Calculated band gap, density and mean nearest-neighbour distance for crystals of space group Cc

Below are the band gap, density and mean nearest-neighbour distance for 10 crystals of space group Cc, calculated with r2SCAN as implemented in VASP.

```json
[
  {"crystal": "SiO2", "band gap (eV)": 6.338, "density (g/cm³)": 2.209, "mean nearest-neighbour distance (Å)": 1.6077},
  {"crystal": "AlB2N3", "band gap (eV)": 3.867, "density (g/cm³)": 2.811, "mean nearest-neighbour distance (Å)": 1.5141},
  {"crystal": "HfSnO4", "band gap (eV)": 4.450, "density (g/cm³)": 3.427, "mean nearest-neighbour distance (Å)": 1.9255},
  {"crystal": "SiC3", "band gap (eV)": 1.711, "density (g/cm³)": 3.579, "mean nearest-neighbour distance (Å)": 1.6521},
  {"crystal": "Al2Se3", "band gap (eV)": 2.519, "density (g/cm³)": 3.818, "mean nearest-neighbour distance (Å)": 2.3591},
  {"crystal": "Al2GaSb3", "band gap (eV)": 0.998, "density (g/cm³)": 4.615, "mean nearest-neighbour distance (Å)": 2.6618},
  {"crystal": "CdGeAsP", "band gap (eV)": 0.629, "density (g/cm³)": 5.069, "mean nearest-neighbour distance (Å)": 2.4203},
  {"crystal": "InAgTeSe", "band gap (eV)": 0.430, "density (g/cm³)": 5.758, "mean nearest-neighbour distance (Å)": 2.6734},
  {"crystal": "AlIn2N3", "band gap (eV)": 1.099, "density (g/cm³)": 6.058, "mean nearest-neighbour distance (Å)": 1.9800},
  {"crystal": "Hf2N2O", "band gap (eV)": 2.813, "density (g/cm³)": 10.717, "mean nearest-neighbour distance (Å)": 2.0464}
]
```

There is a general tendency for the mean nearest-neighbour distance to be smaller where the band gap is larger, with some exceptions. One pair that goes against the trend is Al2Se3 and AlIn2N3. The band gap is 2.519 eV for Al2Se3 and 1.099 eV for AlIn2N3, while the mean nearest-neighbour distance is 2.3591 Å and 1.9800 Å, so the mean nearest-neighbour distance of Al2Se3 is larger despite its larger band gap.